Change in volume per atom and distance to the site's neighbours across a set of point defects in crystals that contain gallium

Below are the change in volume per atom and distance to the site's neighbours of 8 point defects in crystals that contain gallium. All values were calculated with r2SCAN using VASP.

```
crystal	crystal structure	defect	change in volume (%)	mean distance to neighbours (Å)
Al3GaIn2Sb6	Cm	5.56% Te	1.06	2.8620
Al2GaInSb4	Cm	12.5% Te	1.99	2.8374
Ga6SbAs5	P3m1	In-doped, cell of 36 atoms	1.40	2.6165
AlGaIn2As4	P-42m	Ge-doped, cell of 32 atoms	-0.34	2.5335
AlGa4As5	I-4	S-doped, cell of 30 atoms	0.60	2.4767
Ga3InAs4	Amm2	Al-doped, cell of 32 atoms	0.00	2.4679
Ga2AsP	P3m1	Si-doped, cell of 32 atoms	0.41	2.3767
LiGaO2	Pna2_1	Mn-doped, cell of 32 atoms	3.46	2.0565
```

The distance to the site's neighbours ranges from 2.0565 Å for Mn-doped LiGaO2 up to 2.8620 Å for Al3GaIn2Sb6 with 5.56% Te. Put side by side, the distance to the site's neighbours and change in volume per atom values show no clear pattern. Splitting the table, we find a mean distance to the site's neighbours of 2.7720 Å for the 3 crystals that contain antimony and 2.3823 Å for the others.